This page collects calculated values of minimum direct gap and mean nearest-neighbour distance for 8 films with (11-20) faces that contain oxygen. All calculations were carried out in SIESTA with PBE.

| crystal | crystal structure | film | minimum direct gap (eV) | mean nearest-neighbour distance (Å) |
|---|---|---|---|---|
| Sr2SO(11-20) | R-3m | 5.9 Å | 1.54 | 2.598 |
| CsRbO(11-20) | – | 8 Å, Rb at the surface | 0.77 | 2.588 |
| CsKO(11-20) | – | 8 Å, K at the surface | 0.88 | 2.513 |
| ScInCdO4(11-20) | R3m | 3.5 Å | 1.82 | 2.073 |
| ZnO(11-20) | wurtzite | 8.2 Å | 1.59 | 1.948 |
| LaInCu2O4(11-20) | – | 8 Å, In at the surface | 1.28 | 1.944 |
| LaAlCu2O4(11-20) | – | 8 Å, Al at the surface | 2.14 | 1.938 |
| LiTaO3(11-20) | R3c | 5.1 Å | 3.82 | 1.884 |

The mean nearest-neighbour distances range from 1.884 Å for LiTaO3(11-20) to 2.598 Å for Sr2SO(11-20). The minimum direct gaps and mean nearest-neighbour distances broadly run against each other: where the minimum direct gap is larger, the mean nearest-neighbour distance is mostly smaller. Sr2SO(11-20) and CsKO(11-20) run counter to this tendency. Sr2SO(11-20) has the larger minimum direct gap of the two, 1.54 eV against 0.88 eV, but a larger mean nearest-neighbour distance, 2.598 Å against 2.513 Å.